Here are 10 crystals that contain oxygen. The maximum zone-centre phonon frequency without LO shift and minimum optical phonon frequency in each row come from rigid-ion Morse calculations run in LAMMPS.

```
crystal                    max. phonon at Γ, no LO shift (cm⁻¹)  min. optical phonon at Γ (cm⁻¹)
Ca2ZnO3 (Immm)                                              556                          −146.49
MgZn3O4 (Pmm2)                                              635                            97.31
ZrO2 (fluorite)                                             714                           435.83
SrSnO3 (cubic perovskite)                                   722                           114.28
MgZnSn4O10 (Amm2)                                           834                            60.49
ScAlO3 (cubic perovskite)                                   835                          −204.60
SrCaSn2O6 (I-42m)                                           862                           −96.66
Al2O3 (C2/m)                                                933                           179.59
GeO2 (Pbcn)                                                 938                           195.89
SiGe2SnO8 (Immm)                                           1001                          −165.26
```

The minimum optical phonon frequency ranges from −204.60 cm⁻¹ for ScAlO3 up to 435.83 cm⁻¹ for ZrO2. Between the minimum optical phonon frequency and the maximum zone-centre phonon frequency without LO shift there is no clear pattern here.

The negative entries in the phonon table are not errors. They stand for imaginary frequencies, and an imaginary frequency means the structure is not stable in the form given.